We calculate the band gaps of 9 crystals that contain arsenic. We use revPBE and run the calculations in FLEUR MaX-R8.1. The table below shows the results. All structures are first relaxed with PBEsol. Only then do we compute the values. We list the mean atomic mass for comparison. It comes from the formula, not from the calculations.

```
crystal    structure  mean atomic mass (u)  band gap (eV)
Ce2AsO2       I4/mmm                 77.43           0.00
Ca2AsBr         P3m1                 58.75           1.93
In2SbAs        P-4m2                106.58           0.00
In6AsP5           Cm                 76.56           0.60
CaMg2BiAs       P3m1                 74.52           0.68
AlIn2As2P       P3m1                 72.91           0.64
YAs        rock salt                 81.91           0.00
Ga6AsP5         P3m1                 54.01           1.41
HfAlTlAs2      P-4m2                111.94           0.00
```

As a rule, a higher mean atomic mass comes with a smaller band gap. The rule is a tendency, not a law. An exception is Ca2AsBr against Ga6AsP5. Its mean atomic mass is higher (58.75 u against 54.01 u), yet its band gap is larger (1.93 eV against 1.41 eV).